Films with (001) faces: calculated electron affinity, band gap and ionisation energy

The table below lists the electron affinity, band gap and ionisation energy of 9 films with (001) faces, which I calculated with PBEsol in VASP 6.6.1. I used structures that had been relaxed beforehand with PBE.

```json
[
  {"crystal": "KBr(001)", "crystal structure": "rock salt", "film": "13.4 Å", "electron affinity (eV)": 1.609, "band gap (eV)": 4.1, "ionisation energy (eV)": 5.671},
  {"crystal": "ZrTiO4(001)", "crystal structure": "P2_1", "film": "10.3 Å", "electron affinity (eV)": 1.717, "band gap (eV)": 2.6, "ionisation energy (eV)": 4.351},
  {"crystal": "MgF2(001)", "crystal structure": "Pa-3", "film": "5.0 Å", "electron affinity (eV)": 2.677, "band gap (eV)": 5.6, "ionisation energy (eV)": 8.316},
  {"crystal": "PbS(001)", "crystal structure": "rock salt", "film": "6.0 Å", "electron affinity (eV)": 3.005, "band gap (eV)": 1.6, "ionisation energy (eV)": 4.567},
  {"crystal": "HfO2(001)", "crystal structure": "P2_1/c", "film": "10.5 Å", "electron affinity (eV)": 3.043, "band gap (eV)": 4.2, "ionisation energy (eV)": 7.223},
  {"crystal": "Mg2ZnO3(001)", "crystal structure": "Immm", "film": "9.1 Å", "electron affinity (eV)": 3.134, "band gap (eV)": 1.3, "ionisation energy (eV)": 4.437},
  {"crystal": "Si3Ge(001)", "crystal structure": "Cmcm", "film": "7.8 Å, H-capped", "electron affinity (eV)": 3.524, "band gap (eV)": 1.1, "ionisation energy (eV)": 4.663},
  {"crystal": "SiGeO4(001)", "crystal structure": "P2_1/c", "film": "7.0 Å", "electron affinity (eV)": 4.375, "band gap (eV)": 2.9, "ionisation energy (eV)": 7.252},
  {"crystal": "ScNbO4(001)", "crystal structure": "I4_1/a", "film": "10.6 Å", "electron affinity (eV)": 4.388, "band gap (eV)": 3.3, "ionisation energy (eV)": 7.649}
]
```

MgF2(001) had the largest band gap in the table (5.6 eV), and Si3Ge(001) had the smallest band gap (1.1 eV). Crystals with a higher ionisation energy mostly had a larger band gap as well. This did not hold for Si3Ge(001) compared with ZrTiO4(001). With a higher ionisation energy of 4.663 eV against 4.351 eV, Si3Ge(001) still had a smaller band gap, 1.1 eV against 2.6 eV.